Using PET-OMat-S in UPET 0.3.1, we calculated the formation energy, mean nearest-neighbour distance and density of 9 crystals that contain aluminium, and the results are listed below. The column for mean atomic mass is taken from the formula of each crystal, not from the calculations.

```
crystal      structure  formation energy (eV/atom)  mean atomic mass (u)  mean nearest-neighbour distance (Å)  density (g/cm³)
Sc3Al3In2N8         Cm                     −1.0133                    35                                 2.09            5.332
YAl2N3            Pmmm                     −1.0990                    31                                 2.15            4.705
Al5Cu4Ag            Cm                     −0.1549                    50                                 2.49            5.590
TiAl2Co2W       C222_1                     −0.3132                    67                                 2.51            8.373
Al7InP8          P-3m1                     −0.2779                    34                                 2.52            3.385
Al2Ga3Sb4As         Cm                     −0.1834                    83                                 2.62            4.773
Al4Bi2SbP         Pmm2                     −0.0745                    85                                 2.63            4.851
Zr3Hf3AlSn         R-3                     −0.2420                   119                                 2.84            9.213
AlIn3Sb4         Pm-3m                      0.0745                   107                                 3.03            6.400
```

The highest formation energy in the table belongs to AlIn3Sb4 (0.0745 eV/atom). The lowest formation energy belongs to YAl2N3 (−1.0990 eV/atom). On the whole, mean nearest-neighbour distance and formation energy go together here: where the mean nearest-neighbour distance is larger, the formation energy is usually higher too. Counterexample: Al7InP8, mean nearest-neighbour distance 2.52 Å, formation energy −0.2779 eV/atom, against Al5Cu4Ag, mean nearest-neighbour distance 2.49 Å, formation energy −0.1549 eV/atom. The mean nearest-neighbour distance is larger for Al7InP8, the formation energy lower.